The lattice parameter b and bulk modulus of 7 crystals of space group I2_12_12_1 that contain phosphorus are given in the table below. None of these values is measured: each was calculated with PBEsol in GPAW.

```
crystal	b (Å)	bulk modulus (GPa)
ZnSiAsP	5.491	83.8
BeGeAsP	5.289	82.8
ZnGeAsP	5.561	76.4
ZnSnAsP	5.738	67.4
MgGeAsP	5.915	62.9
CdSnAsP	6.014	60.1
MgSnAsP	6.027	55.7
```

Crystals whose lattice parameter b is larger mostly turn out to have a lower bulk modulus. ZnSiAsP goes against this. Its lattice parameter b is larger than that of BeGeAsP (5.491 Å against 5.289 Å), yet its bulk modulus is higher (83.8 GPa against 82.8 GPa).

The series ZnSiAsP 5.491 Å, ZnGeAsP 5.561 Å, ZnSnAsP 5.738 Å replaces one element by the next one down the same group, and the lattice parameter b increases every time. MgSnAsP comes out with the largest lattice parameter b in the table, 6.027 Å, whilst BeGeAsP has the smallest lattice parameter b, 5.289 Å. The 3 crystals that contain tin have a mean lattice parameter b of 5.926 Å, whereas the others have a mean of 5.564 Å.